## Crystals of space group P-6m2 and their calculated elastic constant C33, transverse speed of sound and formation energy

UPET calculations at the PET-OMat-S level were carried out for 17 crystals of space group P-6m2, and the resulting elastic constant C33, transverse speed of sound and formation energy are tabulated below.

```
crystal        C33 (GPa)  transverse speed of sound (km/s)  formation energy (eV/atom)
GaCu6Sn           182.57                              2.15                     −0.0333
Ta2Nb2CrN5        733.01                              4.11                     −0.9962
Ni4HgGe           284.22                              1.37                      0.0547
Fe7Si4            240.19                              3.13                     −0.2702
AgSn3              72.19                              1.28                      0.0486
Cr3W2N5           582.03                              3.51                     −0.4330
CoCuPt2           329.88                              2.29                     −0.0926
CoCuAg2           183.81                              1.95                      0.2882
Lu2NiSi3          113.43                              2.40                     −0.6517
NaSmNi4Si2         84.12                              2.42                     −0.4255
Ni7Si4            284.89                              2.94                     −0.4691
Ti6SeS5           286.93                              4.49                     −1.3861
TiAl2Ag           179.02                              3.25                     −0.2134
TiTa8AlC6         378.58                              3.00                     −0.5800
ZrHfInC           226.58                              2.94                     −0.7442
MgMn6AlGa2As3     225.05                              3.25                     −0.1901
La2Zn2CoNi7       239.17                              2.55                     −0.2937
```

The formation energy ranges from −1.3861 eV/atom for Ti6SeS5 to 0.2882 eV/atom for CoCuAg2. The formation energy is mostly lower where the transverse speed of sound is higher. Against this trend, the formation energy of MgMn6AlGa2As3 (−0.1901 eV/atom) is higher than that of Lu2NiSi3 (−0.6517 eV/atom), even though the transverse speed of sound of MgMn6AlGa2As3 (3.25 km/s) is higher than that of Lu2NiSi3 (2.40 km/s). Cr3W2N5 and ZrHfInC also depart from the tendency. Although a higher transverse speed of sound is found for Cr3W2N5 (3.51 km/s against 2.94 km/s), its formation energy is higher, with −0.4330 eV/atom against −0.7442 eV/atom for ZrHfInC. Averaged over the 3 crystals that contain copper, the formation energy is 0.0541 eV/atom. For the other crystals the average is −0.4678 eV/atom. It cannot be concluded from calculations of this kind that all of these crystals can be made. Some exist only on paper.